## Comparing crystals that contain silicon by density and c/a ratio

What follows is a set of 6 crystals that contain silicon, with the density and c/a ratio of each worked out by calculation with r2SCAN in the unnamed plane-wave code.

```
crystal	structure	density (g/cm³)	c/a
NbSi2	P6_222	5.7	1.374
TaSi2	P6_222	9.1	1.374
VSi2	P6_222	4.8	1.396
MoSi2	P6_222	6.3	1.435
SiS2	I-42d	2.3	1.565
WSi2	I4/mmm	9.9	2.430
```

WSi2 has the highest density in the table, 9.9 g/cm³, and SiS2 the lowest density, 2.3 g/cm³. As far as this table goes, the c/a ratio and the density seem to be unrelated. Moving one element down its group, the density rises at every step: VSi2 4.8 g/cm³, NbSi2 5.7 g/cm³, TaSi2 9.1 g/cm³. A similar c/a ratio need not mean a similar density. TaSi2 and VSi2 are all but level on c/a ratio, at 1.374 and 1.396, but their density comes to 9.1 g/cm³ and 4.8 g/cm³ respectively.